Films that contain vanadium and their density of states near the Fermi level, work function and surface energy

This table gives calculated density of states near the Fermi level, work function and surface energy for 16 films that contain vanadium. All values come from r2SCAN calculations that we run in VASP 6.6.1.

| crystal | crystal structure | film | DOS within 0.2 eV of the Fermi level (states/eV per atom) | work function (eV) | surface energy (J/m²) |
|---|---|---|---|---|---|
| VO2(100) | P4_2/mnm | 9.1 Å | 0.369 | 5.96 | 0.75 |
| Ti2VN3(001) | I4/mmm | 6.3 Å | 0.490 | 2.89 | 1.21 |
| Ti5VN6(100) | C2/m | 18.8 Å | 0.452 | 2.86 | 1.29 |
| V4Pd5(001) | I4/mmm | 3.7 Å | 1.108 | 4.43 | 1.95 |
| VB2(10-11) | P6/mmm | 15.6 Å | 0.353 | 4.69 | 2.13 |
| VMo4Si2Ge(101) | I4/mcm | 8.6 Å | 0.694 | 4.31 | 2.19 |
| VCrAs2(010) | Pmc2_1 | 12.3 Å | 0.622 | 3.43 | 2.22 |
| V3Cu2(001) | I4/mmm | 20.6 Å | 0.825 | 4.56 | 2.24 |
| NbVCO(11-20) | R3m | 6.1 Å | 0.533 | 3.61 | 2.47 |
| VRh8(100) | I4/mmm | 8.0 Å | 1.133 | 4.39 | 2.60 |
| VWN2(100) | Imm2 | 9.8 Å | 0.417 | 4.56 | 2.77 |
| HfVSi(100) | P4/nmm | 7.2 Å | 0.807 | 4.17 | 2.78 |
| V8Pt(101) | I4/mmm | 11.4 Å | 1.037 | 3.76 | 2.84 |
| VIr3(311) | Cu3Au type | 6.9 Å | 0.992 | 4.78 | 3.41 |
| VW3(010) | Cmmm | 11.1 Å | 0.703 | 4.86 | 3.43 |
| V3B2(100) | P4/mbm | 5.7 Å | 0.822 | 4.07 | 4.14 |

VO2(100) has the largest work function in the table (5.96 eV), and Ti5VN6(100) has the smallest work function (2.86 eV). The work function does not follow the surface energy in any clear way here. Averaged over the 3 crystals that contain nitrogen, the work function is 3.44 eV. For the remaining crystals, the mean is 4.39 eV.